The table below lists minimum direct gaps for 9 crystals that contain fluorine, calculated with PBEsol in VASP. The structures had been relaxed with r2SCAN beforehand. Mean atomic mass is fixed by composition and is listed for reference, not as a result.

| crystal | structure | minimum direct gap (eV) | mean atomic mass (u) |
|---|---|---|---|
| Cs2RbBiF6 | Fm-3m | 4.820 | 67.43 |
| RbF | rock salt | 5.664 | 52.23 |
| CsLiZnF4 | P4/mmm | 5.107 | 40.17 |
| ZnF2 | rutile | 3.341 | 34.46 |
| NiF2 | rutile | 1.149 | 32.23 |
| FeF2 | rutile | 0.215 | 31.28 |
| MnF2 | rutile | 2.130 | 30.98 |
| Li2SnF6 | P-31m | 5.383 | 27.40 |
| NaBF4 | Cmcm | 8.465 | 18.30 |

The largest minimum direct gap in the table belongs to NaBF4 (8.465 eV), the smallest to FeF2 (0.215 eV). Knowing the mean atomic mass of a crystal here tells you little about its minimum direct gap.